## Calculated defect formation energy, maximum shift of a host atom, density of states near the Fermi level and outward shift of the neighbours of point defects in crystals that contain carbon

The table below lists defect formation energy, maximum shift of a host atom, density of states near the Fermi level and outward shift of the neighbours for 10 point defects in crystals that contain carbon. All values were calculated at the PBE level with the unnamed code.

| crystal | crystal structure | defect | defect formation energy (eV) | max. shift of a host atom (Å) | DOS within 0.4 eV of the Fermi level (states/eV per atom) | mean outward shift of neighbours (Å) |
|---|---|---|---|---|---|---|
| ZrTi2C3 | P-3m1 | Zr vacancy, cell of 23 atoms | 8.466 | 0.072 | 0.303 | 0.07 |
| Zr2CN | P4/mmm | Zr vacancy (next to 2 C and 4 N), cell of 31 atoms | 4.939 | 0.120 | 0.206 | 0.12 |
| TiTaAlC | P6_3mc | Ti vacancy, cell of 31 atoms | 4.820 | 0.071 | 0.376 | 0.07 |
| HfTi5W2C8 | C2/m | W vacancy, cell of 31 atoms | 4.146 | 0.060 | 0.259 | 0.04 |
| Ti3WC2 | Ima2 | Ti vacancy (site 2 of 2), cell of 23 atoms | 3.921 | 0.107 | 0.600 | -0.01 |
| Ti2HgC2 | P4mm | C-on-Hg antisite, cell of 40 atoms | 2.680 | 0.390 | 0.356 | -0.39 |
| Ti3Al2W3C4 | P-3m1 | W vacancy (3-fold site), cell of 47 atoms | 2.440 | 0.089 | 0.350 | -0.02 |
| Ti3WC4 | R-3m | W-on-Ti antisite (site 2 of 2), cell of 32 atoms | 1.237 | 0.022 | 0.322 | -0.01 |
| HfTaC2 | R-3m | Ta-on-Hf antisite, cell of 28 atoms | 0.810 | 0.034 | 0.278 | -0.03 |
| ZrHfC2 | R-3m | Zr-on-Hf antisite, +1% biaxial strain in the (0001) plane, cell of 32 atoms | 0.103 | 0.012 | 0.159 | 0.01 |

At the upper end of the outward shift of the neighbours range is the Zr vacancy in Zr2CN with 0.12 Å. At the lower end is the C-on-Hg antisite in Ti2HgC2 with -0.39 Å. A higher defect formation energy mostly goes with a larger outward shift of the neighbours in this set. The tendency does not hold for the C-on-Hg antisite in Ti2HgC2 compared with the Zr-on-Hf antisite in ZrHfC2. With a higher defect formation energy (2.680 eV, against 0.103 eV for the Zr-on-Hf antisite in ZrHfC2), the C-on-Hg antisite in Ti2HgC2 has a smaller outward shift of the neighbours, -0.39 Å against 0.01 Å.

Energies are for neutral defects, with the pure elements as the source and sink of exchanged atoms.